## Films with (001) faces: band gap, electron affinity and ionisation energy from calculation

The table lists the calculated band gap, electron affinity and ionisation energy of 7 films with (001) faces, obtained at the PBE+D3(BJ) level with CP2K 2026.2.

```
crystal,crystal structure,film,band gap (eV),electron affinity (eV),ionisation energy (eV)
AlInO3(001),C2/m,11.7 Å,0.9,5.6,6.5
TeO2(001),P4_32_12,5.6 Å,0.8,5.2,6.1
GeSn(001),Pmma,"6.3 Å, H-capped",0.6,4.4,5.0
SrCuO2(001),Cmcm,7.8 Å,0.6,3.3,3.9
CsGaS2(001),C2/c,8.3 Å,2.6,2.7,5.2
SrS(001),rock salt,17.9 Å,2.8,1.7,4.5
MgO(001),rock salt,8.5 Å,3.6,1.6,5.2
```

Crystals with a larger electron affinity mostly had a smaller band gap. The tendency did not hold for AlInO3(001) and SrCuO2(001). Although AlInO3(001) had the larger electron affinity, 5.6 eV against 3.3 eV, its band gap was larger (0.9 eV against 0.6 eV).